This entry collects band gaps of 9 crystals that contain hafnium. We calculated everything with PW91, using VASP. The structures used here were relaxed with PBEsol first. The mean atomic mass doesn't depend on the calculations at all. It follows from the formula.

```
crystal	structure	mean atomic mass (u)	band gap (eV)
Hf6Ge7Pb2C	P3m1	125.36	0.00
HfTi3Si4	P2_1/m	54.30	0.00
HfTi2Nb3N6	C2/m	53.08	0.00
SrHf2PbSe6	Amm2	112.56	0.50
BaHfAl2O6	R32	46.58	3.21
Sr2HfPbO6	P4/mmm	65.69	0.84
SrHf2PbO6	Amm2	74.78	3.48
Sr2ZrHfO6	P4/mcc	54.09	3.94
SrHf2PbS6	Amm2	84.42	1.01
```

Swapping one element for the next one down its group lowers the band gap each time: SrHf2PbO6 3.48 eV, SrHf2PbS6 1.01 eV, SrHf2PbSe6 0.50 eV. Knowing the band gap here doesn't tell you much about the mean atomic mass. Mean band gap: 2.87 eV for the 4 crystals that contain oxygen, 0.30 eV for all others.